The table below lists the density and volume per atom of 10 crystals of space group C2/m, calculated with PBEsol in VASP 6.6.1. The column with the mean atomic mass was not calculated in the simulations but taken from the formula of each crystal.

| crystal | density (g/cm³) | volume per atom (Å³) | mean atomic mass (u) |
|---|---|---|---|
| Rb | 1.5 | 91.8 | 85 |
| Sr | 2.8 | 51.5 | 88 |
| Mg2C3 | 2.6 | 10.8 | 17 |
| NaI | 3.6 | 35.0 | 75 |
| C | 2.2 | 9.2 | 12 |
| Te | 6.8 | 31.3 | 128 |
| LiCl | 2.0 | 17.5 | 21 |
| Al | 2.8 | 16.2 | 27 |
| Cs | 1.9 | 115.6 | 133 |
| Sb2Se3 | 5.8 | 27.6 | 96 |

- The volume per atom ranges from 9.2 Å³ for C to 115.6 Å³ for Cs.
- Crystals with a higher mean atomic mass tend to have a larger volume per atom as well.
- Te and Rb go against this tendency. The mean atomic mass is 128 u for Te and 85 u for Rb, so it is higher for Te, but the volume per atom of Te is smaller: 31.3 Å³ compared with 91.8 Å³.